**Calculated elastic constant C12, volume per atom and maximum zone-centre phonon frequency without LO shift of crystals of two elements**

Calculated values of elastic constant C12, volume per atom and maximum zone-centre phonon frequency without LO shift are reported here for 9 crystals of two elements. They were obtained with SevenNet at the SevenNet-l3i5 level. The mean atomic mass requires no calculation, being determined by the composition of each crystal.

```json
[
  {"crystal": "Ni3Pd (Cu3Au type)", "mean atomic mass (u)": 71, "C12 (GPa)": 159, "volume per atom (Å³)": 12.1, "max. phonon at Γ, no LO shift (cm⁻¹)": 235.6},
  {"crystal": "Fe7Ni (Fm-3m)", "mean atomic mass (u)": 56, "C12 (GPa)": 149, "volume per atom (Å³)": 11.6, "max. phonon at Γ, no LO shift (cm⁻¹)": 276.0},
  {"crystal": "NiPd (P-3m1)", "mean atomic mass (u)": 83, "C12 (GPa)": 132, "volume per atom (Å³)": 13.6, "max. phonon at Γ, no LO shift (cm⁻¹)": 291.4},
  {"crystal": "Cu2O (Pn-3m)", "mean atomic mass (u)": 48, "C12 (GPa)": 102, "volume per atom (Å³)": 13.1, "max. phonon at Γ, no LO shift (cm⁻¹)": 567.0},
  {"crystal": "LuAu (CsCl type)", "mean atomic mass (u)": 186, "C12 (GPa)": 86, "volume per atom (Å³)": 22.1, "max. phonon at Γ, no LO shift (cm⁻¹)": 69.4},
  {"crystal": "SiGe2 (fluorite)", "mean atomic mass (u)": 58, "C12 (GPa)": 73, "volume per atom (Å³)": 19.7, "max. phonon at Γ, no LO shift (cm⁻¹)": 115.1},
  {"crystal": "Cd7Pd3 (Im-3m)", "mean atomic mass (u)": 111, "C12 (GPa)": 56, "volume per atom (Å³)": 21.8, "max. phonon at Γ, no LO shift (cm⁻¹)": 188.0},
  {"crystal": "Ge3Pb (P-4m2)", "mean atomic mass (u)": 106, "C12 (GPa)": 39, "volume per atom (Å³)": 28.3, "max. phonon at Γ, no LO shift (cm⁻¹)": 213.7},
  {"crystal": "Ge3As4 (P31c)", "mean atomic mass (u)": 74, "C12 (GPa)": 27, "volume per atom (Å³)": 25.3, "max. phonon at Γ, no LO shift (cm⁻¹)": 232.8}
]
```

As a rule, though not in every case, the volume per atom is smaller for crystals whose elastic constant C12 is higher. A comparison of Ni3Pd and Fe7Ni runs against this tendency. Ni3Pd has the higher elastic constant C12 of the two (159 GPa against 149 GPa), while its volume per atom (12.1 Å³) is larger than that of Fe7Ni (11.6 Å³). Averaged over the 3 crystals that contain nickel, the elastic constant C12 is 147 GPa. For the other crystals the average is 64 GPa.